Listed below are the maximum gap near the Fermi level and distance to the site's neighbours of 9 point defects in crystals that contain cadmium. None of the values is taken from experiment: each was calculated with PBEsol, with VASP used for the runs.

```json
[
  {"crystal": "CdHgS2", "crystal structure": "R3m", "defect": "Al-doped, cell of 28 atoms", "max. gap near the Fermi level (eV)": 0.3, "mean distance to neighbours (Å)": 2.2958},
  {"crystal": "ZnCd3Se2S2", "crystal structure": "Pm", "defect": "8.33% In, +1.2% biaxial strain in the (001) plane", "max. gap near the Fermi level (eV)": 0.6, "mean distance to neighbours (Å)": 2.6253},
  {"crystal": "MgCdTe2", "crystal structure": "R3m", "defect": "14.3% V, +0.75% biaxial strain in the (0001) plane", "max. gap near the Fermi level (eV)": 0.7, "mean distance to neighbours (Å)": 2.7060},
  {"crystal": "AlInCdO4", "crystal structure": "R3m", "defect": "Sn-doped, +1.5% biaxial strain in the (0001) plane, cell of 28 atoms", "max. gap near the Fermi level (eV)": 0.7, "mean distance to neighbours (Å)": 2.1282},
  {"crystal": "MgZnCdO3", "crystal structure": "Cm", "defect": "Al-doped, cell of 36 atoms", "max. gap near the Fermi level (eV)": 0.8, "mean distance to neighbours (Å)": 1.8002},
  {"crystal": "ZnIn4CdO8", "crystal structure": "F-43m", "defect": "Sn-doped, cell of 28 atoms", "max. gap near the Fermi level (eV)": 0.9, "mean distance to neighbours (Å)": 2.1187},
  {"crystal": "MgCd2Te3", "crystal structure": "Imm2", "defect": "Zn-doped, cell of 30 atoms", "max. gap near the Fermi level (eV)": 1.1, "mean distance to neighbours (Å)": 2.6489},
  {"crystal": "Ta2Cd2O7", "crystal structure": "Fd-3m", "defect": "Bi-doped, cell of 44 atoms", "max. gap near the Fermi level (eV)": 2.0, "mean distance to neighbours (Å)": 2.3765},
  {"crystal": "CsCdBr3", "crystal structure": "P6_3/mmc", "defect": "Al-doped, cell of 30 atoms", "max. gap near the Fermi level (eV)": 2.8, "mean distance to neighbours (Å)": 2.5391}
]
```

- Of the crystals listed, MgCdTe2 with 14.3% V has the largest distance to the site's neighbours (2.7060 Å), while Al-doped MgZnCdO3 has the smallest distance to the site's neighbours (1.8002 Å).
- When the distance to the site's neighbours is compared with the maximum gap near the Fermi level, no consistent pattern is found for these crystals.
- A mean distance to the site's neighbours of 2.1059 Å is obtained for the 4 crystals that contain oxygen, and one of 2.5630 Å for the rest.